# Calculated volume per atom and density of crystals of three elements

The table below lists the volume per atom and density of 14 crystals of three elements. All values were calculated with PBEsol in VASP.

| crystal | structure | volume per atom (Å³) | density (g/cm³) |
|---|---|---|---|
| Al2BAs3 | Imm2 | 19.5 | 4.099 |
| TiAlSi | Amm2 | 14.8 | 3.860 |
| YHSe | P-6m2 | 16.0 | 5.840 |
| Zr4Cu3Ir | P4/mmm | 17.0 | 9.146 |
| Pd12Sn3Sb | Fmm2 | 15.7 | 11.593 |
| TaAlAs | C2 | 15.9 | 9.817 |
| Hf4CN3 | Pm-3m | 11.5 | 13.820 |
| La2Zn6Sn3 | P-62m | 21.2 | 7.296 |
| Cd4HgS5 | R3m | 25.0 | 5.394 |
| GaAgAu2 | F-43m | 16.7 | 14.191 |
| Sn3TeSe2 | P2/m | 27.9 | 6.357 |
| GdB3O6 | C2/c | 9.7 | 4.886 |
| FeCu3S4 | P-43m | 18.2 | 4.282 |
| LiAg3I4 | P-43m | 33.1 | 5.259 |

- The density ranges from 3.860 g/cm³ for TiAlSi to 14.191 g/cm³ for GaAgAu2.
- The density does not follow the volume per atom in any evident way.
- Density follows from two quantities: the mean atomic mass and the volume per atom. It equals the first divided by the second. For a mass in u and a volume in Å³, a factor of 1.6605 converts the result to g/cm³.
- With volumes per atom of 17.0 Å³ and 16.7 Å³, Zr4Cu3Ir and GaAgAu2 are close in volume per atom. In density they are far apart, at 9.146 g/cm³ and 14.191 g/cm³.